Formation energy, density and elastic constant C12 for a set of crystals of space group P-42_1m that contain oxygen

The table below lists the formation energy, density and elastic constant C12 of 6 crystals of space group P-42_1m that contain oxygen, as calculated with r2SCAN in VASP.

```
crystal  formation energy (eV/atom)  density (g/cm³)  C12 (GPa)
HfGeO4                      -2.7913              8.0     190.62
SnSiO4                      -2.2906              5.9     179.04
HfSnO4                      -2.8692              8.1     190.49
MgBi2O6                     -1.3153              7.6     118.64
GeSnO4                      -1.8423              6.6     177.15
MgSb2O6                     -1.8845              5.8     157.90
```

Crystals with a higher elastic constant C12 tend, on the whole, to have a lower formation energy. HfGeO4 departs from this tendency. Its elastic constant C12 is higher than that of HfSnO4 (190.62 GPa against 190.49 GPa), yet its formation energy is higher (-2.7913 eV/atom against -2.8692 eV/atom). A mean elastic constant C12 of 182.23 GPa is found for the 3 crystals that contain tin, as against 155.72 GPa for the rest of the table. Of the crystals listed, HfGeO4 has the highest elastic constant C12, at 190.62 GPa, and MgBi2O6 the lowest elastic constant C12, at 118.64 GPa.